For 12 crystals of space group P4/nmm, we calculated the minimum direct gaps with G0W0@PBE, using ABINIT. The results are collected in the following table. For the geometry, we used structures that had already been relaxed with PBE. Unlike the other columns, the mean atomic mass is simply worked out from the formula.

| crystal | mean atomic mass (u) | minimum direct gap (eV) |
|---|---|---|
| SrClF | 47 | 8.74 |
| YClO | 47 | 6.88 |
| BaO | 77 | 3.98 |
| CsNaS | 63 | 3.89 |
| CsNaSe | 78 | 3.32 |
| CsNaTe | 94 | 3.24 |
| LiBeP | 16 | 2.44 |
| LiBeAs | 30 | 2.06 |
| KMgSb | 62 | 1.96 |
| ZrSO | 46 | 1.80 |
| LiBeBi | 75 | 0.96 |
| RbCuTe | 92 | 0.69 |

- Knowing the mean atomic mass of a crystal here does not tell you much about its minimum direct gap.
- The minimum direct gap is largest for SrClF (8.74 eV) and smallest for RbCuTe (0.69 eV).
- Going down the group in the series CsNaS 3.89 eV, CsNaSe 3.32 eV, CsNaTe 3.24 eV, the minimum direct gap falls at every step.